### Table of density of states near the Fermi level and work function: films with (101) faces

This table holds density of states near the Fermi level and work function of 8 films with (101) faces. Each value is an LDA result from CP2K. Before these calculations, all structures had been relaxed with r2SCAN.

| crystal | crystal structure | film | DOS within 0.2 eV of the Fermi level (states/eV per atom) | work function (eV) |
|---|---|---|---|---|
| Zr2Fe(101) | I4/mcm | 4.2 Å | 1.273 | 3.86 |
| Sc2Sb(101) | P4/nmm | 11.0 Å | 1.475 | 2.76 |
| TiSb2(101) | I4/mcm | 6.5 Å | 0.749 | 4.70 |
| Al2Cu(101) | I4/mcm | 5.6 Å | 0.309 | 4.61 |
| TiAl(101) | P4/mmm | 11.5 Å | 1.208 | 4.44 |
| TlNi2S2(101) | I4/mmm | 10.7 Å | 0.972 | 4.84 |
| Al4Ni5Cu(101) | P4/mmm | 11.3 Å | 0.529 | 4.35 |
| Zr2Ni(101) | I4/mcm | 4.0 Å | 1.262 | 3.80 |

Sc2Sb(101) has the highest density of states near the Fermi level in the table, 1.475 states/eV per atom. Al2Cu(101) has the lowest, 0.309 states/eV per atom. Crystals with a higher density of states near the Fermi level mostly have a smaller work function.

Against the trend, TlNi2S2(101) has a higher density of states near the Fermi level than Al2Cu(101), 0.972 states/eV per atom against 0.309 states/eV per atom, and a work function that is larger, 4.84 eV against 4.61 eV. Mean density of states near the Fermi level: 0.682 states/eV per atom for the 3 crystals that contain aluminium, 1.146 states/eV per atom for the others.